This report covers 6 crystals of space group R-3m. Their band gaps were obtained from r2SCAN+rVV10 calculations carried out with VASP 6.6.1. The mean atomic mass is not a calculated property here. It is taken straight from the composition given by the formula.

```
crystal	band gap (eV)	mean atomic mass (u)
CaMgF4	7.3	23
Cs2RbCl3	4.5	76
LaAgS2	2.5	78
BAsI6	0.7	106
SrSiI6	0.2	110
TlSbO2	0.0	90
```

In the band gap column the two ends are CaMgF4 and TlSbO2: CaMgF4 has the largest band gap with 7.3 eV, and TlSbO2 the smallest band gap with 0.0 eV. The mean atomic mass and the band gap broadly run against each other here. Where the mean atomic mass is higher, the band gap is mostly smaller. An example that breaks the trend is BAsI6, which has a higher mean atomic mass than TlSbO2 (106 u and 90 u) but a band gap that is larger (0.7 eV and 0.0 eV).